Results for zinc-doped crystals (maximum atomic spin moment and density of states near the Fermi level)

For this table I ran Quantum ESPRESSO 7.5 with PBE on 13 zinc-doped crystals and took their maximum atomic spin moment and density of states near the Fermi level from the output.

| crystal | crystal structure | defect | max. spin moment of an atom (μB) | DOS within 0.4 eV of the Fermi level (states/eV per atom) |
|---|---|---|---|---|
| Ni3Pt | Cu3Au type | Zn-doped, cell of 32 atoms | 0.64 | 1.52 |
| Ni | fcc | Zn-doped, cell of 27 atoms | 0.71 | 1.49 |
| V6Ni16Si7 | Fm-3m | Zn-doped, cell of 29 atoms | 0.92 | 0.95 |
| FePd3 | Cu3Au type | Zn-doped, cell of 32 atoms | 3.35 | 0.95 |
| CoNiCu2 | Cm | Zn-doped, cell of 24 atoms | 1.72 | 0.95 |
| FePd | R-3m | Zn-doped, cell of 32 atoms | 2.98 | 0.94 |
| FeAuPd6 | P4/mmm | Zn-doped, cell of 32 atoms | 3.36 | 0.92 |
| FeNi3 | Cu3Au type | Zn-doped, cell of 32 atoms | 2.94 | 0.84 |
| HfFe2 | cubic Laves | Zn-doped, cell of 24 atoms | 1.92 | 0.79 |
| CrNiAs | P-62m | Zn-doped, cell of 27 atoms | 3.00 | 0.64 |
| InCoO3 | P6_3/mmc | Zn-doped, cell of 30 atoms | 1.38 | 0.55 |
| Al2CoNi | P4/mmm | Zn-doped, cell of 32 atoms | 0.50 | 0.55 |
| Cr2CuS4 | spinel | Zn-doped, cell of 28 atoms | 2.56 | 0.35 |

As far as I can tell, knowing the density of states near the Fermi level of a crystal in this set tells you little about its maximum atomic spin moment. Zn-doped CoNiCu2 and Zn-doped FePd have nearly the same density of states near the Fermi level (0.95 states/eV per atom and 0.94 states/eV per atom), but their maximum atomic spin moments differ clearly: 1.72 μB and 2.98 μB. I get the highest density of states near the Fermi level for Zn-doped Ni3Pt (1.52 states/eV per atom) and the lowest density of states near the Fermi level for Zn-doped Cr2CuS4 (0.35 states/eV per atom).